## Calculated bulk modulus, Debye temperature, longitudinal speed of sound and formation energy of crystals that contain lead

For 7 crystals that contain lead, the bulk modulus, Debye temperature, longitudinal speed of sound and formation energy were calculated with PET-OMat-S in UPET 0.3.1. The results follow.

```
crystal        structure  bulk modulus (GPa)  elastic Debye temperature (K)  longitudinal speed of sound (km/s)  formation energy (eV/atom)
Cs8BaPbBr12          R-3                 9.3                          102.6                               2.027                     -1.8777
GdYPt2Pb2            R3m                79.5                          129.1                               2.965                     -0.8146
Cs2Pb2BrCl5         Cmmm                20.6                          135.2                               2.761                     -1.6559
Sn6Pb2Te2Se5S         Pm                19.1                          137.0                               2.293                     -0.4129
InPt5Pb           P4/mmm               148.8                          213.4                               3.577                     -0.2063
MgGePb2N4           Ama2                96.7                          263.3                               4.264                      0.1824
Si5Pb               C2/m                68.2                          359.8                               5.422                      0.1957
```

At the two ends of the range in formation energy stand Si5Pb, with 0.1957 eV/atom, and Cs8BaPbBr12, with -1.8777 eV/atom. The Debye temperature and the formation energy broadly increase together across the table. Compare Cs2Pb2BrCl5 and GdYPt2Pb2. The Debye temperature is higher for Cs2Pb2BrCl5 (135.2 K) than for GdYPt2Pb2 (129.1 K), while the formation energy is lower for Cs2Pb2BrCl5 (-1.6559 eV/atom) than for GdYPt2Pb2 (-0.8146 eV/atom). With almost equal Debye temperatures, 135.2 K for Cs2Pb2BrCl5 and 137.0 K for Sn6Pb2Te2Se5S, the two crystals still differ markedly in formation energy: -1.6559 eV/atom against -0.4129 eV/atom.